## Calculated density of states near the Fermi level and Drude plasma energy of crystals of two elements

The data set covers 8 crystals of two elements. For each of them the table gives the density of states near the Fermi level and Drude plasma energy, calculated with RPBE in VASP.

```
crystal  structure  DOS within 0.2 eV of the Fermi level (states/eV per atom)  Drude plasma energy (eV)
TiB2        P6/mmm                                                      0.135                     3.600
AlCo     CsCl type                                                      0.446                     3.893
ZrB2        P6/mmm                                                      0.100                     4.376
CoSi2     fluorite                                                      0.356                     6.296
TiN      rock salt                                                      0.439                     7.488
AlRu     CsCl type                                                      0.833                     7.590
ZrN      rock salt                                                      0.348                     8.603
HfN      rock salt                                                      0.317                     9.020
```

The Drude plasma energy and the density of states near the Fermi level appear unrelated in this set of crystals. The mean Drude plasma energy comes to 8.370 eV over the 3 crystals that contain nitrogen, and to 5.151 eV over all others.